We tabulate the minimum optical phonon frequency and transverse speed of sound for 18 crystals that contain silicon. Every entry was calculated. The method is PBEsol, and the program is the unnamed code.

| crystal | min. optical phonon at Γ (cm⁻¹) | transverse speed of sound (km/s) |
|---|---|---|
| Hf3Si3N8 (P-6) | −92.77 | 2.47 |
| Si4Ge (C2/m) | 90.50 | 4.46 |
| ZrHfSiB (P4/mmm) | 109.72 | 3.05 |
| SiSn6O8 (F-43m) | −55.16 | 2.01 |
| Ni5SiAs (P4/mmm) | 148.84 | 3.05 |
| Hf2TaSi2 (P4/mbm) | 99.34 | 3.19 |
| MoSiAs (P4/nmm) | 128.36 | 3.51 |
| BaPt4Si4 (I4/m) | 33.09 | 2.20 |
| SiGe6O8 (F-43m) | −126.37 | 2.34 |
| AuSi2P3 (Imm2) | 46.72 | 3.01 |
| TiNiSi (P-62m) | 138.68 | 4.26 |
| HfTiSi (P-62m) | 119.82 | 3.35 |
| Pt6SiGe2 (P-6) | −30.10 | 1.55 |
| CoRuSi2 (P4/mmm) | 131.59 | 3.37 |
| NbWSiC (P3m1) | 159.16 | 3.11 |
| Si5Ge7Sn2 (Imm2) | 42.95 | 3.19 |
| Ti2SiGeO8 (I-4m2) | 121.70 | 4.50 |
| SnSiO4 (C2) | 41.14 | 1.99 |

The transverse speed of sound ranges from 1.55 km/s to 4.50 km/s. The low end is Pt6SiGe2. The high end is Ti2SiGeO8. Crystals with a higher minimum optical phonon frequency mostly have a higher transverse speed of sound as well. This is a tendency, not a strict rule. Compare Ni5SiAs with Si4Ge. The minimum optical phonon frequency is higher for Ni5SiAs, at 148.84 cm⁻¹ against 90.50 cm⁻¹. The transverse speed of sound of Ni5SiAs, 3.05 km/s, is nevertheless lower than that of Si4Ge, 4.46 km/s. Another exception follows from NbWSiC and Ti2SiGeO8. For NbWSiC, the minimum optical phonon frequency is 159.16 cm⁻¹. For Ti2SiGeO8, it is 121.70 cm⁻¹. So NbWSiC has the higher minimum optical phonon frequency. The transverse speed of sound of NbWSiC, however, is lower: 3.11 km/s against 4.50 km/s. Consider the 3 crystals that contain titanium. On average their transverse speed of sound is 4.04 km/s. The other crystals average 2.83 km/s. In the phonon table, imaginary frequencies appear with a minus sign. Where one appears, the structure is not stable in this form.